Exercise: static permittivity, electronic permittivity, maximum zone-centre phonon frequency without LO shift and minimum optical phonon frequency across crystals that contain oxygen

Consider 9 crystals that contain oxygen. For each of them, static permittivity, electronic permittivity, maximum zone-centre phonon frequency without LO shift and minimum optical phonon frequency were calculated with r2SCAN+D3(BJ)-ATM, using the unnamed plane-wave code, and the results are collected in the table.

| crystal | static relative permittivity | electronic relative permittivity | max. phonon at Γ, no LO shift (cm⁻¹) | min. optical phonon at Γ (cm⁻¹) |
|---|---|---|---|---|
| Li2O (antifluorite) | 7 | 2.7 | 557 | 474.85 |
| LiO (P6_3/mmc) | 8 | 2.9 | 842 | 141.11 |
| K3TaO8 (I-42m) | 9 | 2.6 | 905 | 45.81 |
| ZnCO3 (R-3c) | 9 | 3.2 | 1420 | 154.89 |
| SiO2 (rutile) | 10 | 3.3 | 964 | 230.90 |
| SnO2 (Pbcn) | 12 | 4.2 | 750 | 144.73 |
| BaO2 (I4/mmm) | 14 | 3.4 | 911 | 173.03 |
| BaZrO3 (cubic perovskite) | 52 | 4.5 | 503 | 106.71 |
| Ba2HfTiO6 (Fm-3m) | 76 | 5.0 | 794 | 124.62 |

Of all entries, Ba2HfTiO6 shows the highest static permittivity (76), while Li2O shows the lowest (7). Electronic permittivity and static permittivity tend to move together here, a higher electronic permittivity mostly coming with a higher static permittivity. LiO runs against this trend. Its electronic permittivity is higher than that of K3TaO8 (2.9 against 2.6), yet its static permittivity is lower (8 against 9). Averaged over the 3 crystals that contain barium, the static permittivity comes to 47, compared with 9 for the rest.